**Crystals that contain indium compared by volume per atom and minimum optical phonon frequency**

We calculated the volume per atom and minimum optical phonon frequency of 10 crystals that contain indium with PET-MAD-S 1.6. The calculations used UPET 0.3.1. The table gives the results.

| crystal | structure | volume per atom (Å³) | min. optical phonon at Γ (cm⁻¹) |
|---|---|---|---|
| In2AsN | R3m | 21.4 | 61 |
| AlIn2SbAs2 | Imm2 | 28.6 | 48 |
| Ga4InAsP4 | R3m | 21.8 | 46 |
| AlIn2Sb2As | P3m1 | 30.7 | 33 |
| InAg2Sb | P-6m2 | 23.2 | 61 |
| ScAl2In3N6 | C2 | 10.9 | -176 |
| In2WO6 | P4_2/mnm | 12.3 | 69 |
| InAg2Au | P-3m1 | 18.8 | 52 |
| InBPN | Cm | 13.5 | 49 |
| YGa2InN4 | Pmmm | 11.7 | -230 |

- In this table, minimum optical phonon frequency and volume per atom show no clear relation.
- The minimum optical phonon frequency ranges from -230 cm⁻¹ for YGa2InN4 to 69 cm⁻¹ for In2WO6.
- The 4 crystals that contain nitrogen have a mean minimum optical phonon frequency of -74 cm⁻¹. The others have a mean of 52 cm⁻¹.

Imaginary phonon frequencies appear in the table as negative numbers. Their presence means that this form of the structure is not stable.